# Crystals of space group P2/m that contain fluorine compared by density, lattice parameter c, Young's modulus and bulk modulus

Calculations with PBEsol in the unnamed code gave the density, lattice parameter c, Young's modulus and bulk modulus of the 6 crystals of space group P2/m that contain fluorine in this table.

\begin{tabular}{lrrrr}
\hline
crystal & density (g/cm³) & c (Å) & Young's modulus (GPa) & bulk modulus (GPa) \\
\hline
RbKBi2F8 & 5.45 & 7.50 & 58 & 47.1 \\
CsRbBi2F8 & 5.78 & 7.88 & 54 & 47.5 \\
RbNaBi2F8 & 5.61 & 7.28 & 55 & 47.8 \\
LaLuF6 & 5.70 & 6.96 & 88 & 76.2 \\
LuYF6 & 5.57 & 6.74 & 113 & 87.9 \\
LuScF6 & 5.40 & 6.53 & 113 & 98.5 \\
\hline
\end{tabular}

CsRbBi2F8 has the highest density in the table, 5.78 g/cm³. LuScF6 has the lowest density, 5.40 g/cm³. Where the Young's modulus is higher, the density tends to be lower. The tendency does not hold for LaLuF6 against RbKBi2F8. With a Young's modulus of 88 GPa against 58 GPa, LaLuF6 still has a density of 5.70 g/cm³, which is higher than the 5.45 g/cm³ of RbKBi2F8.

Such calculations leave open whether every crystal here can be made. Some exist only on paper.